# The maximum zone-centre phonon frequency without LO shift and elastic constant C12 of crystals of four elements

Below are calculated values of the maximum zone-centre phonon frequency without LO shift and elastic constant C12 for 10 crystals of four elements. The method is EAM, and the program is LAMMPS 22 Jul 2025. The mean atomic mass in the table was not calculated. It is taken from the formula.

\begin{tabular}{lrrrr}
\hline
crystal & structure & max. phonon at Γ, no LO shift (cm⁻¹) & C12 (GPa) & mean atomic mass (u) \\
\hline
Ti2TaCo8W & R3m & 423.24 & 135.62 & 77.7 \\
Fe2Co2NiPt & P4/mmm & 285.36 & 184.19 & 80.6 \\
Fe3NiPdPt & P3m1 & 283.93 & 155.86 & 88.0 \\
CoNiCuMo & I-4m2 & 278.10 & 203.09 & 69.3 \\
TiTaW2Mo4 & R-3m & 270.70 & 175.85 & 122.5 \\
TiTaCu2Ag & I4mm & 267.05 & 46.88 & 92.8 \\
AlNiCuAu & F-43m & 250.35 & 95.36 & 86.5 \\
TaAlCuPt & F-43m & 220.07 & 124.64 & 116.6 \\
AlCuAgPt & F-43m & 219.78 & 91.18 & 98.4 \\
NiAg2Au4Pt & P4/mmm & 176.81 & 67.85 & 157.2 \\
\hline
\end{tabular}

Most crystals with a higher maximum zone-centre phonon frequency without LO shift have a lower mean atomic mass. The rule is not strict. Fe2Co2NiPt does not fit the pattern when set beside CoNiCuMo. Its maximum zone-centre phonon frequency without LO shift is higher (285.36 cm⁻¹ against 278.10 cm⁻¹). Its mean atomic mass is higher (80.6 u against 69.3 u). Some of these crystals exist only on paper. Calculations like these do not show whether they can be made.